**Crystals of space group R-3m: mean nearest-neighbour distance and basal-plane thermal expansion coefficient at 300 K**

The table below lists mean nearest-neighbour distance and basal-plane thermal expansion coefficient at 300 K for 11 crystals of space group R-3m, all calculated with PBEsol in VASP 6.6.1.

\begin{tabular}{lrr}
\hline
crystal & mean nearest-neighbour distance (Å) & basal-plane thermal expansion coefficient at 300 K (×10⁻⁶/K) \\
\hline
CuPt & 2.636 & 7.8 \\
SnPbTe2 & 3.168 & 19.8 \\
LiCoO2 & 1.951 & 8.0 \\
LiSbTe2 & 2.994 & 23.4 \\
Li & 3.037 & 32.4 \\
K4HgP2 & 2.892 & 35.3 \\
ScGaN2 & 2.163 & 9.4 \\
CdCN2 & 1.517 & 13.0 \\
NaGaSe2 & 2.700 & 18.9 \\
K4CdBi2 & 3.233 & 36.3 \\
Ca2PCl & 2.852 & 19.2 \\
\hline
\end{tabular}

- A larger basal-plane thermal expansion coefficient at 300 K goes, on the whole, with a larger mean nearest-neighbour distance.
- Compared with SnPbTe2, K4HgP2 has a larger basal-plane thermal expansion coefficient at 300 K, 35.3 ×10⁻⁶/K against 19.8 ×10⁻⁶/K. Even so, its mean nearest-neighbour distance of 2.892 Å is smaller than that of SnPbTe2, 3.168 Å.
- The mean nearest-neighbour distance ranges from 1.517 Å for CdCN2 to 3.233 Å for K4CdBi2.